# Computed maximum shift of a host atom and outward shift of the neighbours across point defects in crystals that contain tellurium

Here we look at 17 point defects in crystals that contain tellurium. Their maximum shift of a host atom and outward shift of the neighbours were calculated in VASP 6.6.1 with PBE, and the table below shows the results.

```
crystal,crystal structure,defect,max. shift of a host atom (Å),mean outward shift of neighbours (Å)
HgZnTe2,P-4m2,"Zn vacancy, cell of 31 atoms",0.16,-0.15
Zn3TeSeS,P3m1,"Zn vacancy (next to 4 Te), cell of 35 atoms",0.29,-0.26
Ce2TeS2,P-3m1,"S-on-Te antisite, cell of 30 atoms",0.13,-0.12
Cd2HgTe3,I-4m2,"Cd vacancy, cell of 29 atoms",0.24,-0.23
AgSbTe2,R-3m,"Te vacancy, cell of 27 atoms",0.29,-0.13
Zn4TeSeS2,Pm,"S-on-Se antisite, cell of 32 atoms",0.09,-0.09
ZnCdTeSe,P3m1,"Cd-on-Te antisite, cell of 36 atoms",0.14,0.09
Li3SbTe4,P-43m,"Sb vacancy, cell of 31 atoms",2.43,-0.65
Hf3Te3Se2S,–,"Se-on-Te antisite (site 3 of 3), sheet, cell of 27 atoms",0.04,-0.03
Sb2Te3,–,"Te-on-Sb antisite, sheet, cell of 35 atoms",0.04,0.00
Cd4TeSe2S,P3m1,"S vacancy, cell of 31 atoms",0.78,-0.07
Ge2Sb2Te5,Cm,"Ge vacancy (site 1 of 2), cell of 35 atoms",0.36,-0.02
MgCdTe2,R3m,"Te-on-Mg antisite, cell of 28 atoms",0.37,0.23
AgInTe2,R3m,"Ag-on-In antisite, cell of 28 atoms",0.10,-0.05
Sn2TeS3,Ima2,"S vacancy (site 1 of 2), cell of 23 atoms",0.55,0.15
Ge4SnTe4S,R3m,"Te vacancy (site 1 of 4), cell of 29 atoms",1.64,0.13
ZnCd3Te2Se2,Cmm2,"Te-on-Zn antisite, cell of 32 atoms",0.61,0.28
```

If you compare the maximum shift of a host atom with the outward shift of the neighbours, you will not find a consistent pattern in this table. The outward shift of the neighbours is largest for the Te-on-Zn antisite in ZnCd3Te2Se2, at 0.28 Å, and smallest for the Sb vacancy in Li3SbTe4, at -0.65 Å. If we split the table into the 4 crystals that contain antimony and the remaining ones, the mean outward shift of the neighbours is -0.20 Å for the first group and -0.01 Å for the second.